**Density, mean nearest-neighbour distance and minimum direct gap of crystals that contain beryllium: calculated values**

We calculated the density, mean nearest-neighbour distance and minimum direct gap of 17 crystals that contain beryllium using HSE06 as implemented in the unnamed code. The table below collects the values. Unlike the other columns, the mean atomic mass required no calculation beyond the formula.

| crystal | structure | density (g/cm³) | mean nearest-neighbour distance (Å) | mean atomic mass (u) | minimum direct gap (eV) |
|---|---|---|---|---|---|
| BeO | rock salt | 3.544 | 1.803 | 12.51 | 10.8 |
| BeO | P4_2/mnm | 2.935 | 1.612 | 12.51 | 9.2 |
| BeCN2 | I-42d | 3.383 | 1.532 | 12.26 | 5.2 |
| Be2C | antifluorite | 2.499 | 1.865 | 10.01 | 5.2 |
| BeGeN2 | I-42d | 4.985 | 1.790 | 27.41 | 4.5 |
| Zn3Be2SeS4 | I-4m2 | 3.852 | 2.253 | 42.14 | 3.9 |
| BeSe | NiAs type | 5.004 | 2.445 | 43.99 | 3.3 |
| Mg3BeTe4 | P-43m | 4.019 | 2.603 | 74.04 | 3.3 |
| ZnBeTe2 | I-42d | 5.380 | 2.501 | 82.40 | 2.9 |
| Zn2BeTeSe2 | P3m1 | 5.147 | 2.381 | 70.89 | 2.3 |
| BeAg2SnS4 | I-4 | 4.594 | 2.269 | 58.96 | 2.1 |
| Zn4BeTe2Se3 | Imm2 | 5.256 | 2.475 | 76.26 | 2.1 |
| MgBeSi2As4 | I-4 | 3.825 | 2.352 | 48.65 | 1.8 |
| Be2GeSnAs4 | I-4 | 5.052 | 2.324 | 63.63 | 1.6 |
| BeCd4Te4Se | R3m | 5.546 | 2.665 | 104.80 | 1.4 |
| BePbN2 | I-42d | 8.670 | 1.891 | 61.06 | 1.2 |
| MgBePb2As4 | I-4 | 5.976 | 2.428 | 93.43 | 0.4 |

Crystals with a larger minimum direct gap mostly had a lower density. A counterexample came from BeSe and MgBeSi2As4: with 3.3 eV the minimum direct gap of BeSe was larger than the 1.8 eV of MgBeSi2As4, but its density of 5.004 g/cm³ was higher than 3.825 g/cm³. A similar departure appeared when ZnBeTe2 was set beside Be2GeSnAs4. Although the minimum direct gap of ZnBeTe2 was larger, at 2.9 eV to 1.6 eV, its density was higher, at 5.380 g/cm³ against 5.052 g/cm³. The largest minimum direct gap belonged to BeO (rock salt) (10.8 eV), the smallest to MgBePb2As4 (0.4 eV).